Using VASP 6.6.1 with PBEsol, the electron affinity and band gap were calculated for 12 films that contain tellurium, and the results are collected in the table below. The crystal structures used here had been relaxed beforehand with a different method, PBE.

```
crystal            crystal structure    film  electron affinity (eV)  band gap (eV)
Sc2Te2Se(11-20)                P-6m2   4.4 Å                   4.638            0.4
P2Te3(010)                      Pnma   5.8 Å                   4.498            0.3
Ge3TeSeS(010)                     Cm   6.0 Å                   4.425            0.6
B2Te5(100)                      I4/m  16.0 Å                   4.420            0.6
As2Te3(100)                     C2/m  20.9 Å                   4.375            0.5
Cd5Te2Se2S(11-20)                R3m   8.9 Å                   4.318            1.3
Cd2TeSe(11-20)                   R3m   9.1 Å                   4.277            1.3
ZnCdTeSe(11-20)                  R3m   8.8 Å                   4.111            1.4
CaTiTeO2(11-20)                 P3m1   5.5 Å                   3.611            0.8
Zn3Te2S(100)                   I-4m2   4.2 Å                   3.538            1.8
BaCd2TeC(11-20)                 P3m1   8.8 Å                   3.264            0.7
ZnTe(11-20)                 wurtzite   4.4 Å                   2.979            2.7
```

Crystals with a larger electron affinity mostly have a smaller band gap, although this is a tendency and not a strict rule. ZnCdTeSe(11-20) and BaCd2TeC(11-20) go against this tendency. ZnCdTeSe(11-20) has the larger electron affinity of the two (4.111 eV against 3.264 eV), but its band gap (1.4 eV) is larger than that of BaCd2TeC(11-20) (0.7 eV).

Looking at the band gap, the two ends of the range are ZnTe(11-20) with 2.7 eV and P2Te3(010) with 0.3 eV. If the table is split, the 3 crystals that contain zinc give a mean band gap of 2.0 eV, and the remaining crystals give 0.7 eV.